## Calculated volume per atom and density of elemental crystals

Calculations with HF in VASP 6.6.1 supply the volume per atom and density of 13 elemental crystals, and these values make up the table below.

<table>
<tr><th>crystal</th><th>volume per atom (Å³)</th><th>density (g/cm³)</th></tr>
<tr><td>B (Pm-3m)</td><td>6.9</td><td>2.6</td></tr>
<tr><td>Mg (hcp)</td><td>23.8</td><td>1.7</td></tr>
<tr><td>Nb (bcc)</td><td>18.2</td><td>8.5</td></tr>
<tr><td>Nb (fcc)</td><td>19.4</td><td>8.0</td></tr>
<tr><td>Ge (Pm-3m)</td><td>20.9</td><td>5.8</td></tr>
<tr><td>Pd (bcc)</td><td>16.1</td><td>11.0</td></tr>
<tr><td>Ta (bcc)</td><td>18.9</td><td>15.9</td></tr>
<tr><td>Pb (diamond)</td><td>42.2</td><td>8.1</td></tr>
<tr><td>Si (P6/mmm)</td><td>15.8</td><td>3.0</td></tr>
<tr><td>Hf (fcc)</td><td>24.2</td><td>12.2</td></tr>
<tr><td>Bi (bcc)</td><td>32.7</td><td>10.6</td></tr>
<tr><td>Ge (diamond)</td><td>23.6</td><td>5.1</td></tr>
<tr><td>Si (diamond)</td><td>20.7</td><td>2.3</td></tr>
</table>

No consistent connection between the density and the volume per atom can be discerned in these data. Density follows directly from two quantities: the mean atomic mass and the volume per atom. Dividing the former, in u, by the latter, in Å³, and multiplying by 1.6605 yields the density in g/cm³. The crystals Nb (fcc) and Pb have nearly the same density (8.0 g/cm³ and 8.1 g/cm³) but clearly different volumes per atom (19.4 Å³ and 42.2 Å³).